The table holds calculated substitution energy and density of states near the Fermi level. It covers 8 cadmium-doped crystals. The method is PBEsol, and the program is GPAW.

| crystal | crystal structure | defect | substitution energy (eV) | DOS within 0.4 eV of the Fermi level (states/eV per atom) |
|---|---|---|---|---|
| Ti4Sb3 | I-43d | Cd-doped, cell of 28 atoms | 1.4 | 0.9 |
| ReSi | P2_13 | Cd-doped, cell of 32 atoms | 2.4 | 0.6 |
| BaGa2 | P4/nmm | Cd-doped, cell of 24 atoms | 0.5 | 0.4 |
| TiNbAl6 | P4/mmm | Cd-doped, cell of 32 atoms | 1.3 | 0.4 |
| NaGa4 | I4/mmm | Cd-doped, cell of 25 atoms | 1.1 | 0.3 |
| ZrAl2 | P6_3/mmc | Cd-doped, cell of 36 atoms | 0.7 | 0.4 |
| GaIn2Sb3 | P3m1 | Cd-doped, cell of 24 atoms | 0.4 | 0.2 |
| Al4Ag3 | I4/mmm | Cd-doped, cell of 35 atoms | 0.3 | 0.3 |

The density of states near the Fermi level ranges from 0.2 states/eV per atom for Cd-doped GaIn2Sb3 to 0.9 states/eV per atom for Cd-doped Ti4Sb3. Where the substitution energy is higher, the density of states near the Fermi level is usually higher too. Cd-doped NaGa4 and Cd-doped BaGa2 are one exception to this. The substitution energy of Cd-doped NaGa4 is higher (1.1 eV against 0.5 eV). Its density of states near the Fermi level is lower (0.3 states/eV per atom against 0.4 states/eV per atom).

Defect energies use the pure elements as the reference for exchanged atoms. Every defect is neutral.